### Maximum atomic spin moment, work function, surface energy and density of states near the Fermi level of films that contain palladium

We used VASP 6.6.1 with PBE to calculate the maximum atomic spin moment, work function, surface energy and density of states near the Fermi level of 10 films that contain palladium. The table shows the values.

```
crystal	crystal structure	film	max. spin moment of an atom (μB)	work function (eV)	surface energy (J/m²)	DOS within 0.2 eV of the Fermi level (states/eV per atom)
Ni2PdPt(110)	Pmmm	4.3 Å	0.8	5.2	1.60	1.804
NiPd(100)	C2/m	17.4 Å	0.9	5.0	1.50	1.604
Ni3Pd(111)	Cu3Au type	6.3 Å	0.8	5.0	1.69	1.948
FePd3(110)	Pmmm	8.9 Å	3.3	4.9	1.39	0.842
Fe3Pd(010)	Cmmm	6.3 Å	2.9	4.8	1.78	0.926
CoPd(10-10)	R-3m	3.9 Å	2.1	4.7	1.71	1.314
Ni2Pd(11-20)	P-3m1	4.0 Å	0.9	4.6	1.79	1.675
Fe3CoNiPd(010)	Amm2	7.4 Å	3.0	4.5	2.08	1.066
Co2Pd(11-20)	CdI2 type	3.9 Å	2.0	4.5	1.89	1.208
FePd(110)	P4/mmm	15.3 Å	3.1	4.5	1.78	0.824
```

The highest surface energy in the table is that of Fe3CoNiPd(010), 2.08 J/m². The lowest is that of FePd3(110), 1.39 J/m². Where the surface energy is higher, the work function is usually smaller. Ni2PdPt(110) and FePd3(110) go against this tendency. The surface energy of Ni2PdPt(110) is higher (1.60 J/m² against 1.39 J/m²), yet its work function is larger (5.2 eV against 4.9 eV).